**Calculated change in volume per atom and distance to the site's neighbours of lead-doped crystals that contain oxygen**

For each of 14 lead-doped crystals that contain oxygen, the change in volume per atom and distance to the site's neighbours given in the table were obtained from PET-OMat-S calculations carried out with UPET.

| crystal | crystal structure | defect | change in volume (%) | mean distance to neighbours (Å) |
|---|---|---|---|---|
| Li4TiO4 | Cmcm | Pb-doped, cell of 36 atoms | 2.814 | 2.085 |
| LaYAl2O6 | R32 | Pb-doped, cell of 40 atoms | 5.418 | 2.196 |
| GaAgO2 | R-3m | Pb-doped, cell of 52 atoms | 2.675 | 2.207 |
| CaSnO3 | R-3 | Pb-doped, cell of 40 atoms | 1.021 | 2.218 |
| Al2O3 | R-3c | Pb-doped, cell of 40 atoms | 4.771 | 2.259 |
| Sc2AlInO6 | R3 | Pb-doped, cell of 40 atoms | 4.192 | 2.268 |
| ZnGa4CdO8 | F-43m | Pb-doped, cell of 28 atoms | 4.726 | 2.294 |
| RhBO3 | R-3c | Pb-doped, cell of 40 atoms | 4.883 | 2.298 |
| LiNb3O8 | Cmcm | Pb-doped, cell of 48 atoms | -0.389 | 2.336 |
| AlInO3 | R32 | Pb-doped, cell of 40 atoms | 1.596 | 2.341 |
| CsLiMoO4 | F-43m | Pb-doped, cell of 28 atoms | 14.913 | 2.361 |
| ScInO3 | R3c | Pb-doped, cell of 40 atoms | 1.329 | 2.372 |
| TiFeO3 | R3c | Pb-doped, cell of 40 atoms | 4.868 | 2.438 |
| BiFeO3 | R3c | Pb-doped, cell of 30 atoms | -0.589 | 2.557 |

Within this set, the distance to the site's neighbours offers no reliable guide to the change in volume per atom. Although Pb-doped CsLiMoO4 and Pb-doped ScInO3 are close in distance to the site's neighbours, at 2.361 Å and 2.372 Å, their change in volume per atom differs markedly, being 14.913 % and 1.329 % respectively. With a distance to the site's neighbours of 2.557 Å, Pb-doped BiFeO3 stands at the top of the set. Pb-doped Li4TiO4 stands at the bottom, with 2.085 Å.